Calculated distance to the site's neighbours and substitution energy of point defects in crystals that contain lithium

Here I collect 8 point defects in crystals that contain lithium together with their distance to the site's neighbours and substitution energy. All values come from my own r2SCAN calculations in the unnamed code.

```
crystal    crystal structure                      defect  mean distance to neighbours (Å)  substitution energy (eV)
LiTaO3                   R3c  Ge-doped, cell of 40 atoms                            2.275                     9.765
LiTi2O4                 Imm2   H-doped, cell of 35 atoms                            2.078                     5.340
Li2MnO3                 C2/m   N-doped, cell of 36 atoms                            2.069                     4.686
Sr3LiSbO6               R-3c  Zn-doped, cell of 44 atoms                            2.277                     3.888
LiNbO3                   R-3   S-doped, cell of 40 atoms                            2.400                     3.571
LiAuS                   Fddd  Cd-doped, cell of 24 atoms                            2.773                     2.794
LiAsSe2                 C2/m   P-doped, cell of 32 atoms                            2.326                     0.230
LiO                 P6_3/mmc  Be-doped, cell of 32 atoms                            1.891                    −1.171
```

Knowing the distance to the site's neighbours of a crystal in this table tells us little about its substitution energy. If we sort the table by distance to the site's neighbours, Be-doped LiO comes at one end with 1.891 Å and Cd-doped LiAuS at the other with 2.773 Å.